Band gap and ionisation energy of films that contain aluminium

Calculated values of the band gap and ionisation energy are reported for 11 films that contain aluminium. SIESTA 5.4.2 was used throughout, with WC as the method. All calculations were performed on geometries previously relaxed with PBE.

| crystal | crystal structure | film | band gap (eV) | ionisation energy (eV) |
|---|---|---|---|---|
| YAlO3(11-20) | R-3c | 5.3 Å | 4.1 | 6.189 |
| Al2O3(100) | C2/m | 17.4 Å | 4.2 | 6.960 |
| Ga3AlN4(010) | Cm | 8.0 Å | 1.9 | 5.738 |
| AlCuH4(100) | Cmmm | 5.9 Å | 0.6 | 4.773 |
| YSc3Al2In3N9(010) | – | 7 Å, Al at the surface | 0.8 | 4.650 |
| GaAlAs2(11-20) | R3m | 10.2 Å | 0.8 | 5.094 |
| YAlGaN3(100) | P2_1 | 15.3 Å | 2.3 | 3.643 |
| BaAl2Si2(010) | Pnma | 8.5 Å | 0.4 | 3.378 |
| LaAlO3(100) | I4/mcm | 8.1 Å | 3.8 | 6.075 |
| AlGaO3(0001) | R-3 | 13.4 Å | 3.5 | 6.625 |
| AlGa2N3(11-20) | P3m1 | 6.4 Å | 1.8 | 5.731 |

On the whole, crystals with a larger band gap are found to have a higher ionisation energy. A deviation is observed for YAlGaN3(100) compared with GaAlAs2(11-20). Its band gap is larger (2.3 eV against 0.8 eV), but its ionisation energy (3.643 eV) is lower than that of GaAlAs2(11-20) (5.094 eV). A mean ionisation energy of 6.462 eV is obtained for the 4 crystals that contain oxygen, and one of 4.715 eV for the remaining crystals.